## Point defects in crystals that contain antimony: gap between filled and empty levels and maximum shift of a host atom

For 11 point defects in crystals that contain antimony, we collect here the gap between filled and empty levels and maximum shift of a host atom as obtained from PBE+D3(BJ) calculations carried out in CP2K.

```
crystal     crystal structure                                                                         defect  gap between filled and empty levels (eV)  max. shift of a host atom (Å)
InSb              zinc blende                                              In interstitial, cell of 33 atoms                                     0.000                           0.24
GaIn2SbAs2               P3m1                                            As-on-Sb antisite, cell of 24 atoms                                     0.000                           0.15
Sb2S3                    R-3m         Sb vacancy, −0.5% biaxial strain in the (0001) plane, cell of 34 atoms                                     0.000                           0.11
LiSbTe2                  R-3m           Li vacancy, −1% biaxial strain in the (0001) plane, cell of 27 atoms                                     0.000                           0.11
AlIn3Sb3N                 R3m  In-on-Al antisite, +1.2% biaxial strain in the (0001) plane, cell of 32 atoms                                     0.000                           0.27
BiSb3Te5Se                R3m                              Te-on-Sb antisite (site 2 of 3), cell of 30 atoms                                     0.000                           0.14
Ga5SbAs4                   Cm                              Sb-on-As antisite (site 2 of 4), cell of 30 atoms                                     0.115                           0.17
AlInSbP                  Pmm2                                             P-on-Al antisite, cell of 32 atoms                                     0.277                           0.24
Sb4Se3S3                   Pm                                     Se vacancy (site 5 of 6), cell of 39 atoms                                     0.447                           0.26
Sb8Se5S7                   Pm                                     Se vacancy (site 3 of 5), cell of 39 atoms                                     0.797                           0.53
AlSb              zinc blende                                               O interstitial, cell of 55 atoms                                     1.136                           0.52
```

On the whole, the gap between filled and empty levels is larger where the maximum shift of a host atom is larger, although the trend is not strict. Not every pair follows this pattern. Although the In-on-Al antisite in AlIn3Sb3N has a larger maximum shift of a host atom than the Sb-on-As antisite in Ga5SbAs4, 0.27 Å versus 0.17 Å, its gap between filled and empty levels of 0.000 eV is smaller than that of the Sb-on-As antisite in Ga5SbAs4, which is 0.115 eV.